For 6 crystals of space group P-3m1 that contain nitrogen, the formation energy, volume per atom and density given below were obtained from SevenNet-0 calculations performed with SevenNet.

\begin{tabular}{lrrr}
\hline
crystal & formation energy (eV/atom) & volume per atom (Å³) & density (g/cm³) \\
\hline
Hf2GeN4 & -0.888 & 13.6 & 8.452 \\
Hf2SiN4 & -1.054 & 13.3 & 7.867 \\
Hf2CN4 & -1.201 & 12.3 & 8.220 \\
Hf2CN & -1.345 & 12.1 & 13.105 \\
Hf2NbN3 & -1.537 & 11.6 & 11.770 \\
ZrTi2N3 & -1.718 & 10.5 & 6.039 \\
\hline
\end{tabular}

Without exception, the order of the crystals by volume per atom matches their order by formation energy. Along the series Hf2CN4 12.3 Å³, Hf2SiN4 13.3 Å³, Hf2GeN4 13.6 Å³, in which a single element is replaced by its heavier congener, the volume per atom rises monotonically.